For 19 gallium-doped crystals, the maximum gap near the Fermi level and distance to the site's neighbours given below were calculated with r2SCAN+D3(BJ) using the unnamed code.

```
crystal,crystal structure,defect,max. gap near the Fermi level (eV),mean distance to neighbours (Å)
Cd2SiGeO6,R3,"Ga-doped, cell of 40 atoms",2.61,1.977
Sb2Te3,R-3m,"Ga-doped, cell of 35 atoms",0.24,2.917
CdSnP2,I-42d,"Ga-doped, cell of 40 atoms",0.94,2.366
ZnSnAs2,I-42d,"Ga-doped, cell of 32 atoms",0.27,2.471
In2CdO4,spinel,"Ga-doped, cell of 56 atoms",1.60,2.026
MgGeN2,Pna2_1,"Ga-doped, cell of 32 atoms",3.19,1.927
HgO,Pnma,"Ga-doped, cell of 32 atoms",1.11,1.845
NaAlO2,R-3m,"Ga-doped, cell of 64 atoms",5.88,1.985
ZnHgS2,P6_3mc,"Ga-doped, cell of 32 atoms",0.68,2.312
ZnIn2Se4,I-4,"Ga-doped, +0.75% biaxial strain in the (001) plane, cell of 35 atoms",1.41,2.449
LaAlO3,R-3c,"Ga-doped, cell of 40 atoms",4.48,1.949
HfS2,CdI2 type,"Ga-doped, cell of 27 atoms",0.95,2.487
ZnIn2S4,P6_3mc,"Ga-doped, cell of 42 atoms",0.36,2.312
Si2SnC3,Cm,"Ga-doped, cell of 24 atoms",1.30,2.042
Zn4BeTe2Se3,Imm2,"Ga-doped, cell of 30 atoms",1.31,2.635
MoSe2,P6_3/mmc,"Ga-doped, cell of 24 atoms",0.53,2.567
ZnCu2SiSe4,Pmn2_1,"Ga-doped, cell of 32 atoms",1.03,2.395
BeAg2SiS4,I-4,"Ga-doped, cell of 40 atoms",2.73,2.263
ZnCu2SiS4,Pmn2_1,"Ga-doped, cell of 32 atoms",0.67,2.451
```

A larger maximum gap near the Fermi level tends to go with a smaller distance to the site's neighbours in this table. For Ga-doped Zn4BeTe2Se3 and Ga-doped ZnIn2S4, the maximum gap near the Fermi level is 1.31 eV and 0.36 eV, and the distance to the site's neighbours is 2.635 Å and 2.312 Å. Here the crystal with the larger maximum gap near the Fermi level has the larger distance to the site's neighbours, against the tendency. Ga-doped Sb2Te3 has the largest distance to the site's neighbours in the table, 2.917 Å, and Ga-doped HgO the smallest, 1.845 Å. With maximum gaps near the Fermi level of 1.30 eV and 1.31 eV, Ga-doped Si2SnC3 and Ga-doped Zn4BeTe2Se3 are almost equal in this respect. Their distances to the site's neighbours, 2.042 Å and 2.635 Å, are not. A mean distance to the site's neighbours of 1.956 Å holds for the 5 crystals that contain oxygen, against 2.400 Å for the rest.